Crystals of space group R3, calculated elastic constant C11 and birefringence

11 crystals of space group R3. Columns: elastic constant C11 and birefringence. Values calculated with r2SCAN, run in the unnamed plane-wave code.

```json
[
  {"crystal": "Sc2AlInO6", "C11 (GPa)": 343.2, "birefringence, extraordinary less ordinary index": -0.05},
  {"crystal": "MgHfAl2O6", "C11 (GPa)": 392.4, "birefringence, extraordinary less ordinary index": -0.04},
  {"crystal": "AlGa5N6", "C11 (GPa)": 369.7, "birefringence, extraordinary less ordinary index": 0.03},
  {"crystal": "HfZn2SiO6", "C11 (GPa)": 431.6, "birefringence, extraordinary less ordinary index": -0.03},
  {"crystal": "Zn2SiSnO6", "C11 (GPa)": 424.3, "birefringence, extraordinary less ordinary index": -0.03},
  {"crystal": "Li2TaNbO6", "C11 (GPa)": 222.6, "birefringence, extraordinary less ordinary index": -0.02},
  {"crystal": "Al2GaInO6", "C11 (GPa)": 420.9, "birefringence, extraordinary less ordinary index": -0.04},
  {"crystal": "NaLiNb2O6", "C11 (GPa)": 218.5, "birefringence, extraordinary less ordinary index": -0.08},
  {"crystal": "ScGa5N6", "C11 (GPa)": 316.0, "birefringence, extraordinary less ordinary index": 0.04},
  {"crystal": "Lu2MgHfO6", "C11 (GPa)": 293.1, "birefringence, extraordinary less ordinary index": -0.05},
  {"crystal": "Mg2SiGeO6", "C11 (GPa)": 421.6, "birefringence, extraordinary less ordinary index": -0.07}
]
```

The table gives no clear link between elastic constant C11 and birefringence. Li2TaNbO6 and NaLiNb2O6: nearly equal elastic constant C11 (222.6 GPa, 218.5 GPa), clearly different birefringence (-0.02, -0.08). Of all entries, HfZn2SiO6 has the highest elastic constant C11 and NaLiNb2O6 the lowest (431.6 GPa and 218.5 GPa). 3 crystals contain silicon. Their mean elastic constant C11 is 425.8 GPa, against 322.1 GPa for the rest.